Overview of surface energy and density of states near the Fermi level in films with (010) faces that contain silicon

The table below lists the surface energy and density of states near the Fermi level of 8 films with (010) faces that contain silicon, all calculated with PBE in Quantum ESPRESSO 7.5.

```
crystal	crystal structure	film	surface energy (J/m²)	DOS within 0.2 eV of the Fermi level (states/eV per atom)
W3Si5Ge(010)	Fmm2	13.8 Å	2.3	0.5
ZrTiSi2(010)	Pmc2_1	10.4 Å	2.3	0.7
PdPtSi2(010)	Pmc2_1	12.2 Å	1.9	0.4
NiSi(010)	Pnma	5.1 Å	1.8	0.4
RhSi(010)	P2_1/c	6.9 Å	1.7	0.3
HfSi(010)	NiAs type	9.7 Å	1.3	0.3
TiPtSi2(010)	Pmc2_1	18.7 Å	1.3	0.6
TiSi(010)	Cmmm	4.2 Å	1.0	0.6
```

Of the crystals in the table, 3 contain titanium. Their mean density of states near the Fermi level is 0.6 states/eV per atom, while that of the others is 0.4 states/eV per atom. Across these crystals, the density of states near the Fermi level and the surface energy do not appear to be related in any obvious way.